### The mean nearest-neighbour distance and surface energy of films that contain barium

For 14 films that contain barium, the mean nearest-neighbour distance and surface energy were calculated with PET-MAD-S 1.6 using UPET, and the results are collected in the table below.

```
crystal          crystal structure    film  mean nearest-neighbour distance (Å)  surface energy (J/m²)
BaAg2SnSe4(010)               I222   7.7 Å                                 2.64                  0.244
BaCd2Sb2(10-11)              P-3m1   7.5 Å                                 2.95                  0.341
K5Ba2Sb3(100)               I4/mmm   8.7 Å                                 3.52                  0.368
BaMgF4(010)                 Cmc2_1   7.3 Å                                 2.08                  0.382
BaSr4(10-11)                  R-3m  10.9 Å                                 4.22                  0.407
Ba3GaN3(0001)               P6_3/m  14.2 Å                                 2.23                  0.482
BaClF(100)                  P4/nmm   8.7 Å                                 2.75                  0.492
Ba2AgSb(110)               Heusler  14.8 Å                                 3.55                  0.497
BaTe(110)                rock salt  10.0 Å                                 3.39                  0.565
BaCu(10-10)               P6_3/mmc   7.8 Å                                 2.78                  0.661
BaHfZn2(110)                P4/mmm   7.5 Å                                 2.89                  0.736
BaPdAs(11-20)                P-6m2   4.3 Å                                 2.67                  0.801
BaCu2As2(100)               I4/mmm  10.5 Å                                 2.57                  0.850
BaRh2As2(101)               I4/mmm  11.5 Å                                 2.60                  0.912
```

Within this table, the surface energy and the mean nearest-neighbour distance show no clear relation to each other. Among these crystals, the surface energy is highest for BaRh2As2(101) (0.912 J/m²) and lowest for BaAg2SnSe4(010) (0.244 J/m²).